Crystals that contain carbon: elastic constant C33, formation energy and maximum zone-centre phonon frequency without LO shift

The table lists the elastic constant C33, formation energy and maximum zone-centre phonon frequency without LO shift of 14 crystals that contain carbon, calculated with MACE-MPA-0 in MACE 0.3.16.

```
crystal             C33 (GPa)  formation energy (eV/atom)  max. phonon at Γ, no LO shift (cm⁻¹)
V6Zn2SeC (P4/mmm)       328.3                        0.26                                 906.3
ScZnAlC2 (P-4m2)        177.8                        0.23                                 576.1
PtSi5SnC5 (P3m1)        393.4                       -0.03                                 784.8
ZrVSiC (P4/mmm)         199.7                       -0.16                                 429.4
LaMn2Ge2C (P4/mmm)      106.4                       -0.42                                 421.6
Nb2SbC (P6_3/mmc)       319.7                       -0.46                                 499.8
HfNbWC3 (P3m1)          521.6                       -0.51                                 607.1
TaNb2VC4 (R3m)          508.3                       -0.51                                 681.2
HfTiWC2 (R3m)           418.3                       -0.58                                 603.5
TiTa2VC4 (P4/mmm)       721.5                       -0.71                                 599.4
Ti2Mo2CN3 (P3m1)        670.6                       -0.76                                 551.6
Ti4TaC5 (I4/mmm)        634.7                       -0.86                                 642.0
HfV2CN2 (P3m1)          409.5                       -1.02                                 523.6
Zr2HfCN2 (P3m1)         436.9                       -1.53                                 517.2
```

Across the table, the elastic constant C33 largely falls as the formation energy rises. V6Zn2SeC and LaMn2Ge2C do not follow this: V6Zn2SeC has the higher formation energy (0.26 eV/atom against -0.42 eV/atom), but its elastic constant C33 is higher (328.3 GPa against 106.4 GPa). Splitting the table into the 4 crystals that contain titanium and the rest gives mean elastic constants C33 of 611.3 GPa and 340.2 GPa.